A table of minimum direct gap and mean nearest-neighbour distance for films with (010) faces

The table below collects the minimum direct gap and mean nearest-neighbour distance for 15 films with (010) faces, computed with PBEsol in the unnamed code.

```
crystal             crystal structure    film  minimum direct gap (eV)  mean nearest-neighbour distance (Å)
Pb2Bi2Te5(010)                     Cm   9.5 Å                      0.3                                3.022
NaCdSb(010)                      Pnma   4.7 Å                      0.6                                2.883
Ag2SnTe2Se(010)                Cmc2_1  20.1 Å                      0.2                                2.646
Ag2SiTe3(010)                  Cmc2_1   7.6 Å                      0.9                                2.556
In3AsP2(010)                     Imm2  12.6 Å                      0.8                                2.546
ZnCd2Hg3Te3S3(010)                 Cm  19.5 Å                      0.2                                2.509
GaIn2AsP2(010)                     Cc  18.5 Å                      0.9                                2.432
Al3SbAsP(010)                      Cm   4.1 Å                      1.9                                2.378
AlGaAsP(010)                       Cm  11.8 Å                      1.5                                2.368
K4HfCS6(010)                     Imm2  17.0 Å                      1.7                                2.366
In4Te3O3(010)                      Cm   4.2 Å                      1.5                                2.305
SrS3(010)                        Aea2  16.1 Å                      1.2                                2.301
GaInN2(010)                        Cm   8.4 Å                      0.8                                1.961
NbGaO4(010)                      P2/c  11.1 Å                      2.7                                1.891
Zn2SiO4(010)                     Pbam   4.7 Å                      1.8                                1.816
```

Here's one grouping: 3 crystals that contain oxygen, with a mean minimum direct gap of 2.0 eV, and the others, with a mean of 0.9 eV. On the whole, minimum direct gap and mean nearest-neighbour distance pull in opposite directions, in the sense that crystals whose minimum direct gap is larger mostly have a smaller mean nearest-neighbour distance. One exception is Al3SbAsP(010) against GaInN2(010): Al3SbAsP(010) has the larger minimum direct gap (1.9 eV against 0.8 eV), yet its mean nearest-neighbour distance is larger, 2.378 Å against 1.961 Å.